Formation energy and maximum atomic spin moment computed for a set of crystals that contain strontium

The table lists the formation energy and maximum atomic spin moment of 10 crystals that contain strontium, calculated with PBE+U in VASP.

```
crystal,formation energy (eV/atom),max. spin moment of an atom (μB)
Sr3Eu2Ga9 (R-3m),-0.44,6.8
Sr2CrTeO6 (P-1),-2.47,3.6
Sr3CrRuO7 (Amm2),-2.58,2.8
SrV4O10 (P-1),-2.60,1.0
Sr3Cr3B2O12 (P-62m),-2.64,2.4
Ba2SrCrO5 (I4/mcm),-2.75,1.9
Sr2Zn5Co2F18 (P-1),-2.88,2.8
SrCa2V2O8 (R-3m),-3.00,0.0
Sr2Sc2FeO6 (P1),-3.00,4.2
Sr2Al3FeO8 (P2_1),-3.12,4.2
```

In this set, the formation energy does not follow the maximum atomic spin moment in any clear way. The values of formation energy span from -0.44 eV/atom for Sr3Eu2Ga9 down to -3.12 eV/atom for Sr2Al3FeO8.